### Crystals of space group Pm that contain carbon compared by mean nearest-neighbour distance and lattice parameter b

The following table collects calculated mean nearest-neighbour distance and lattice parameter b for 12 crystals of space group Pm that contain carbon. We obtain them with PET-OMAD-S in UPET 0.3.1. Unlike the other columns, the mean atomic mass comes from the formula alone, not from the calculations.

```
crystal       mean nearest-neighbour distance (Å)   b (Å)  mean atomic mass (u)
HfSi4CN8                                    1.668  2.9335                  29.6
Si5C3                                       1.822  3.1427                  22.1
Hf2Ti2CN                                    2.140  3.1551                  79.8
Si5Ge4Pb3C4                                 2.135  3.1816                  68.8
NbSiC2                                      1.931  3.1869                  36.3
Si6GeSn2PbC6                                2.007  3.2005                  47.4
Zr3Hf5C2N6                                  2.249  3.2154                  79.6
ScRh6Se2C2                                  2.112  3.2650                  76.8
ScRh6Te2C2                                  2.171  3.3278                  85.6
Si3C                                        1.957  3.3699                  24.1
Zr2HfIn3C6                                  2.315  3.3736                  64.8
Ti4Ge3C                                     2.193  3.6603                  52.7
```

Crystals with a larger lattice parameter b mostly have a larger mean nearest-neighbour distance as well. Si3C runs against this tendency: its lattice parameter b is larger than that of Hf2Ti2CN (3.3699 Å against 3.1551 Å), yet its mean nearest-neighbour distance is smaller (1.957 Å against 2.140 Å). The comparison of Si6GeSn2PbC6 with Si5Ge4Pb3C4 shows the same kind of departure. With 3.2005 Å against 3.1816 Å, Si6GeSn2PbC6 has the larger lattice parameter b, but its mean nearest-neighbour distance of 2.007 Å is smaller than that of Si5Ge4Pb3C4, which is 2.135 Å. The lattice parameter b ranges from 2.9335 Å for HfSi4CN8 to 3.6603 Å for Ti4Ge3C.